The table lists bulk modulus, shear modulus and formation energy for 10 crystals of space group Pmn2_1, calculated with MACE-MPA-0 in MACE 0.3.16.

<table>
<tr><th>crystal</th><th>bulk modulus (GPa)</th><th>shear modulus (GPa)</th><th>formation energy (eV/atom)</th></tr>
<tr><td>GaPd2Sb</td><td>89</td><td>31</td><td>−0.521</td></tr>
<tr><td>MnGaFeBi</td><td>58</td><td>24</td><td>0.160</td></tr>
<tr><td>ScInN2</td><td>121</td><td>43</td><td>−0.800</td></tr>
<tr><td>CoNiSiGe</td><td>161</td><td>76</td><td>−0.404</td></tr>
<tr><td>BeCdO2</td><td>134</td><td>64</td><td>−1.859</td></tr>
<tr><td>ZrVCo2Si2</td><td>184</td><td>81</td><td>−0.712</td></tr>
<tr><td>HfNiGe2</td><td>103</td><td>32</td><td>−0.367</td></tr>
<tr><td>ZrTiSi2</td><td>147</td><td>94</td><td>−0.843</td></tr>
<tr><td>ZrIr2MoSi2</td><td>228</td><td>97</td><td>−0.841</td></tr>
<tr><td>HfPtSi2</td><td>156</td><td>36</td><td>−0.600</td></tr>
</table>

As a rule, though not without exceptions, a crystal with a higher shear modulus has a lower formation energy. CoNiSiGe and ScInN2 run against this: CoNiSiGe has the higher shear modulus (76 GPa against 43 GPa), yet its formation energy is higher, −0.404 eV/atom against −0.800 eV/atom. MnGaFeBi has the highest formation energy (0.160 eV/atom), BeCdO2 the lowest (−1.859 eV/atom).